**Crystals of space group P-3m1 and their formation energy, density and minimum optical phonon frequency**

Calculations with PBE+D3(BJ) in GPAW provided the formation energy, density and minimum optical phonon frequency for the 8 crystals of space group P-3m1 in the following table. Unlike the other columns, the mean atomic mass follows from the formula alone and was not calculated.

```
crystal    formation energy (eV/atom)  density (g/cm³)  mean atomic mass (u)  min. optical phonon at Γ (cm⁻¹)
GaInTe2                        -0.276             5.64                109.94                               18
Hf3Se2S4                       -1.579             6.76                 91.29                               21
PtSb2                          -0.323            10.60                146.20                              112
ZnCd2I6                        -0.836             5.67                116.84                               14
GaInSe2                        -0.504             5.30                 85.62                               18
GaInS2                         -0.644             4.33                 62.17                               22
Zr2Hf3S10                      -1.698             5.31                 69.23                               16
ZrHfS4                         -1.697             5.08                 66.33                               30
```

At 112 cm⁻¹, the minimum optical phonon frequency of PtSb2 is the highest in the table, while ZnCd2I6 has the lowest, 14 cm⁻¹. Sorting the entries by minimum optical phonon frequency gives no recognizable pattern in the formation energy.